### A survey of surface energy and mean nearest-neighbour distance in films with (001) faces that contain tin

For 8 films with (001) faces that contain tin we collect here the surface energy and mean nearest-neighbour distance, obtained from calculations with MACE-MPA-0 in MACE.

| crystal | crystal structure | film | surface energy (J/m²) | mean nearest-neighbour distance (Å) |
|---|---|---|---|---|
| MgSn2O5(001) | Cmcm | 10.2 Å | 1.5 | 2.00 |
| Ni3Au2Sn2(001) | C2/m | 15.1 Å | 1.0 | 2.56 |
| GeSnO4(001) | P2/c | 5.1 Å | 0.9 | 1.81 |
| Ni3Sn4(001) | C2/m | 15.0 Å | 0.8 | 2.59 |
| SrSnP(001) | P4/nmm | 8.9 Å | 0.7 | 2.68 |
| CuAuSn2(001) | Pnnm | 6.5 Å | 0.6 | 2.71 |
| GeSn3(001) | C2/c | 6.0 Å | 0.4 | 2.88 |
| SnBi(001) | Cmce | 9.7 Å | 0.3 | 3.13 |

Crystals with a larger mean nearest-neighbour distance mostly show a lower surface energy, even if a few do not follow this pattern. One exception is MgSn2O5(001): its mean nearest-neighbour distance of 2.00 Å is larger than that of GeSnO4(001) (1.81 Å), but its surface energy, 1.5 J/m², is higher than the 0.9 J/m² of GeSnO4(001). Of the crystals in the table, MgSn2O5(001) has the highest surface energy, at 1.5 J/m², and SnBi(001) the lowest, at 0.3 J/m².